All values below are calculated results, not measurements: ionisation energy and band gap of 13 films with (111) faces, obtained with PBE using CP2K.

| crystal | crystal structure | film | ionisation energy (eV) | band gap (eV) |
|---|---|---|---|---|
| CaICl(111) | – | 8 Å, I at the surface | 7.21 | 4.245 |
| BaF2(111) | fluorite | 7.2 Å | 7.19 | 6.045 |
| Ca2OsH6(111) | Fm-3m | 16.5 Å | 3.78 | 2.678 |
| Cd3H2F4(111) | – | 10 Å, H at the surface | 5.57 | 2.257 |
| CeO2(111) | fluorite | 12.5 Å | 6.26 | 1.766 |
| Cs2TeCl6(111) | Fm-3m | 18.7 Å | 6.28 | 2.697 |
| CaBrCl(111) | – | 8 Å, Br at the surface | 7.77 | 4.942 |
| Ge(111) | diamond | 13.1 Å, H-capped | 3.93 | 0.210 |
| Cu2O(111) | Pn-3m | 9.9 Å | 4.88 | 0.480 |
| K2PtBr6(111) | Fm-3m | 5.8 Å | 6.27 | 1.576 |
| Cd3Cl2F4(111) | – | 10 Å, Cl at the surface | 8.27 | 2.853 |
| K2PdCl6(111) | Fm-3m | 5.7 Å | 6.87 | 1.464 |
| CaF2(111) | fluorite | 18.8 Å | 8.00 | 6.751 |

The ionisation energy of Cd3Cl2F4(111) is the highest in the set (8.27 eV), and that of Ca2OsH6(111) is the lowest (3.78 eV). Crystals with a larger band gap tend to have a higher ionisation energy as well, though not without exceptions. Compare Ca2OsH6(111) with K2PdCl6(111): band gap 2.678 eV against 1.464 eV, so Ca2OsH6(111) has the larger band gap. Its ionisation energy, 3.78 eV, is still lower than the 6.87 eV of K2PdCl6(111).